Calculated density and volume per atom for crystals of two elements

Each row is one of 14 crystals of two elements. The density and volume per atom come from calculations with PBEsol+D4. The program was VASP 6.6.1.

| crystal | density (g/cm³) | volume per atom (Å³) |
|---|---|---|
| BiTe (rock salt) | 8.73 | 32.0 |
| In2Sb (P6_3/mmc) | 7.64 | 25.5 |
| In3Se (Cu3Au type) | 7.12 | 24.7 |
| PdBi2 (C2/m) | 12.04 | 24.1 |
| GaP (wurtzite) | 4.25 | 19.7 |
| MoSe2 (P6_3/mmc) | 7.34 | 19.1 |
| TaP (I4_1md) | 11.49 | 15.3 |
| Ta4O (P4/mmm) | 16.32 | 15.1 |
| HfB (rock salt) | 11.56 | 13.6 |
| TiSi2 (Fddd) | 4.25 | 13.6 |
| FePt (P4/mmm) | 15.76 | 13.2 |
| Si3O (P6_322) | 3.15 | 13.2 |
| CdF2 (fluorite) | 6.43 | 12.9 |
| HfO2 (P4_2/nmc) | 10.91 | 10.7 |

Of all the crystals here, BiTe has the largest volume per atom: 32.0 Å³. At the other end sits HfO2, with 10.7 Å³. The density says little about the volume per atom here. The two do not follow each other in any clear way. Density is the mean atomic mass divided by the volume per atom. With mass in u and volume in Å³, multiply by 1.6605 to get g/cm³.